# Change in volume per atom and distance to the site's neighbours across a set of point defects in crystals that contain tin

The table lists the change in volume per atom and distance to the site's neighbours of 18 point defects in crystals that contain tin, all calculated with MACE-MPA-0 in MACE.

```
crystal	crystal structure	defect	change in volume (%)	mean distance to neighbours (Å)
SiGeSn2O8	P2	In-doped, cell of 48 atoms	1.76	2.11
Si3Ge4Sn	Pmm2	C-doped, cell of 32 atoms	-3.02	2.13
SrSnO3	Pnma	25% In	2.74	2.18
Ti2SnC	P6_3/mmc	25% B, +1.6% biaxial strain in the (0001) plane	0.38	2.19
Si3GeSn2	P3m1	12.5% P	-3.35	2.37
ZnCuAgSnSe4	I-4	Ge-doped, cell of 32 atoms	-1.33	2.46
SiGe6Sn5	P3m1	16.7% As	1.13	2.54
Sn4Se3S5	R3m	12.5% Ga	-1.50	2.55
Mn3Co3Sn2	Amm2	8.33% Ti	0.91	2.76
ScAuSn	half-Heusler	Ti-doped, cell of 24 atoms	-1.02	2.77
SiSn	Pmma	6.25% Sb	1.89	2.78
Cu3Sn	P6_3/mmc	Ag-doped, cell of 24 atoms	1.95	2.79
Ba3ZrSn2O9	P4/mmm	La-doped, cell of 30 atoms	-0.79	2.90
Sn4Te3Se	C2/m	25% Al	-4.51	2.91
Zn3Pt3Sn2	Pmm2	16.7% Al	1.14	2.94
SnSeS	C2	Sb-doped, cell of 24 atoms	1.09	2.94
Sn	I4_1/amd	6.25% Al	-2.46	2.97
NbSn2	Fddd	4.17% Sb	-0.15	3.40
```

Of all entries, NbSn2 with 4.17% Sb shows the largest distance to the site's neighbours and In-doped SiGeSn2O8 the smallest, with 3.40 Å and 2.11 Å respectively. In this table, the change in volume per atom and the distance to the site's neighbours show no clear relation. Averaged over the 4 crystals that contain germanium, the distance to the site's neighbours comes to 2.29 Å. For the others the mean is 2.75 Å.